### Debye temperature, elastic constant C13, density and mean nearest-neighbour distance in crystals of space group P-3m1, calculated values

The Debye temperature, elastic constant C13, density and mean nearest-neighbour distance of 12 crystals of space group P-3m1 are given below. Each value is a calculated result. The calculations used PET-OMat-S in UPET.

```
crystal    elastic Debye temperature (K)  C13 (GPa)  density (g/cm³)  mean nearest-neighbour distance (Å)
CrAgTe2                           167.00         47            7.162                                 2.84
Pb3SeS2                           198.93         38            7.553                                 3.03
Sm2TeS2                           213.45         42            5.795                                 2.88
La2TeS2                           220.37         34            5.104                                 2.96
FeNiTe2                           289.31         87            8.635                                 2.60
NiIr                              368.15        164           16.042                                 2.54
Al3NiCu2                          397.69         72            5.799                                 2.52
CoIr2Ru3                          474.52        124           15.137                                 2.64
TiTa5C6                           556.44        204           12.806                                 2.22
TiMnP2                            569.91        104            4.712                                 2.41
Cr4W3MoN8                         660.78        214           10.763                                 2.09
Ti2TaC2N                          672.31        164            8.387                                 2.17
```

Ti2TaC2N has the highest Debye temperature in the table, at 672.31 K. CrAgTe2 has the lowest, at 167.00 K. Crystals with a larger mean nearest-neighbour distance mostly have a lower Debye temperature. This is a tendency, not a strict rule. An exception: La2TeS2 has a mean nearest-neighbour distance of 2.96 Å, above the 2.84 Å of CrAgTe2. Its Debye temperature, 220.37 K, is higher than the 167.00 K of CrAgTe2. CoIr2Ru3 and NiIr are also an exception. CoIr2Ru3 has the larger mean nearest-neighbour distance, with 2.64 Å against 2.54 Å. Yet its Debye temperature is higher, with 474.52 K against 368.15 K. Consider the 3 crystals that contain titanium. On average their Debye temperature is 599.55 K. The other crystals average 332.24 K.